Below are band gap, mean nearest-neighbour distance and layer spacing of 7 sheets that contain selenium. All values were calculated with rVV10 in VASP.

| crystal | form | band gap (eV) | mean nearest-neighbour distance (Å) | layer spacing (Å) |
|---|---|---|---|---|
| Hf2SeS3 | 3 layers | 0.879 | 2.586 | 5.972 |
| GaInSe2 | 3 layers | 0.872 | 2.573 | 4.891 |
| GeSnSe2 | 2 layers | 0.809 | 2.671 | 5.761 |
| HfSe2 | 4 layers | 0.440 | 2.708 | 6.355 |
| TiSnSe4 | 4 layers | 0.000 | 2.634 | 6.070 |
| GeSb2Te3Se | 2 layers | 0.000 | 2.978 | 13.922 |
| TiSeS | 5 layers | 0.000 | 2.486 | 5.954 |

Crystals with a larger mean nearest-neighbour distance mostly have a larger layer spacing, with some exceptions. GeSnSe2 and Hf2SeS3 go against this: GeSnSe2 has the larger mean nearest-neighbour distance (2.671 Å against 2.586 Å) but the smaller layer spacing (5.761 Å against 5.972 Å).